### Calculated maximum shift of a host atom, density of states near the Fermi level and outward shift of the neighbours of molybdenum vacancies in crystals that contain nitrogen

Below are the maximum shift of a host atom, density of states near the Fermi level and outward shift of the neighbours of 11 molybdenum vacancies in crystals that contain nitrogen, each obtained from a PBEsol calculation in Quantum ESPRESSO.

```
crystal    crystal structure                                      defect  max. shift of a host atom (Å)  DOS within 0.4 eV of the Fermi level (states/eV per atom)  mean outward shift of neighbours (Å)
Nb2Mo2CN3               P3m1  Mo vacancy (next to 6 N), cell of 31 atoms                           0.18                                                      0.363                                  0.08
TiMoN2                 P-3m1                Mo vacancy, cell of 35 atoms                           0.25                                                      0.428                                  0.07
TaMoN2                 P-3m1                Mo vacancy, cell of 35 atoms                           0.15                                                      0.331                                  0.06
Ti2NbMoN4              P-3m1                Mo vacancy, cell of 31 atoms                           0.17                                                      0.613                                  0.06
Ta2Mo2CN3               P3m1  Mo vacancy (site 2 of 2), cell of 31 atoms                           0.14                                                      0.383                                  0.04
VMo3N4                 P-3m1  Mo vacancy (site 1 of 2), cell of 31 atoms                           0.17                                                      0.450                                  0.03
MoN                 P6_3/mmc  Mo vacancy (site 1 of 2), cell of 31 atoms                           0.16                                                      0.386                                  0.03
WMo3N4                 P-6m2  Mo vacancy (site 1 of 2), cell of 31 atoms                           0.17                                                      0.381                                  0.02
WMoN2               P6_3/mmc                Mo vacancy, cell of 31 atoms                           0.15                                                      0.368                                  0.02
W3Mo2N5                P-6m2                Mo vacancy, cell of 39 atoms                           0.12                                                      0.475                                  0.02
WMo7N8                    Cm  Mo vacancy (site 5 of 5), cell of 31 atoms                           0.13                                                      0.420                                 -0.01
```

In most cases, the maximum shift of a host atom is larger where the outward shift of the neighbours is larger. One case against the trend: for the Mo vacancy in Ta2Mo2CN3 the outward shift of the neighbours is 0.04 Å and the maximum shift of a host atom is 0.14 Å, for the Mo vacancy in WMo3N4 the outward shift of the neighbours is 0.02 Å and the maximum shift of a host atom is 0.17 Å. The larger outward shift of the neighbours here comes with the smaller maximum shift of a host atom. Of all entries, the Mo vacancy in Nb2Mo2CN3 shows the largest outward shift of the neighbours (0.08 Å) and the Mo vacancy in WMo7N8 the smallest outward shift of the neighbours (-0.01 Å).